This memo collects calculated density and volume per atom for 13 crystals of space group R-3m. The calculations were run with PBE in the unnamed code. The mean atomic mass column follows from the chemical formula and does not depend on the calculations.

\begin{tabular}{lrrr}
\hline
crystal & mean atomic mass (u) & density (g/cm³) & volume per atom (Å³) \\
\hline
LaTaTl3 & 186.6 & 8.631 & 35.9 \\
ZnPtP2Te3 & 100.7 & 6.770 & 24.7 \\
Mg2S3 & 29.0 & 2.452 & 19.6 \\
CdW2 & 160.0 & 14.139 & 18.8 \\
LiZn3F2 & 40.2 & 3.576 & 18.7 \\
CdF & 65.7 & 6.665 & 16.4 \\
Cd2C3 & 52.2 & 5.550 & 15.6 \\
WSi2C3 & 46.0 & 5.173 & 14.8 \\
Mn2SbN3 & 45.6 & 5.329 & 14.2 \\
Zn3H2 & 39.6 & 4.952 & 13.3 \\
Cr & 52.0 & 7.243 & 11.9 \\
P3O2 & 25.0 & 3.636 & 11.4 \\
Ti2Al3N5 & 24.7 & 4.582 & 8.9 \\
\hline
\end{tabular}

- In most cases, a larger volume per atom goes together with a higher mean atomic mass.
- One exception: Mg2S3 has a larger volume per atom than Cr (19.6 Å³ against 11.9 Å³), while the mean atomic mass of Mg2S3 is lower (29.0 u against 52.0 u).
- The volume per atom of CdW2 (18.8 Å³) is close to that of LiZn3F2 (18.7 Å³), but the mean atomic mass is clearly different, at 160.0 u against 40.2 u.
- Of the crystals in the table, LaTaTl3 has the largest volume per atom, at 35.9 Å³, and Ti2Al3N5 has the smallest, at 8.9 Å³.